### Calculated density and mean nearest-neighbour distance of crystals of space group Pmm2

Using the unnamed code, the density and mean nearest-neighbour distance of 9 crystals of space group Pmm2 were calculated with r2SCAN. The results are tabulated below. The mean atomic mass is not a calculated result. It follows directly from the chemical formula.

```
crystal     density (g/cm³)  mean atomic mass (u)  mean nearest-neighbour distance (Å)
Mg2ZnCdO4             5.768                 36.30                                 2.12
ScAlIn2N4             6.567                 44.70                                 2.17
ZrTiSn2O6             5.678                 47.25                                 1.99
KLaSn2O6              6.347                 51.14                                 2.18
Sr2AlGaGe2            4.588                 69.53                                 2.78
Zn3CdSe4              5.371                 78.05                                 2.48
LiZrNbAu              9.061                 97.01                                 2.68
In2NiCuAg4            9.805                 97.92                                 2.78
TaWSiC               12.400                101.22                                 2.31
```

Where the mean nearest-neighbour distance is larger, the mean atomic mass is usually higher too. One exception is given by Sr2AlGaGe2 and TaWSiC, with values of mean nearest-neighbour distance of 2.78 Å and 2.31 Å and values of mean atomic mass of 69.53 u and 101.22 u. Here the crystal with the larger mean nearest-neighbour distance, Sr2AlGaGe2, has the lower mean atomic mass.

It is not shown by these calculations whether all of the crystals can be made. Some are known only on paper.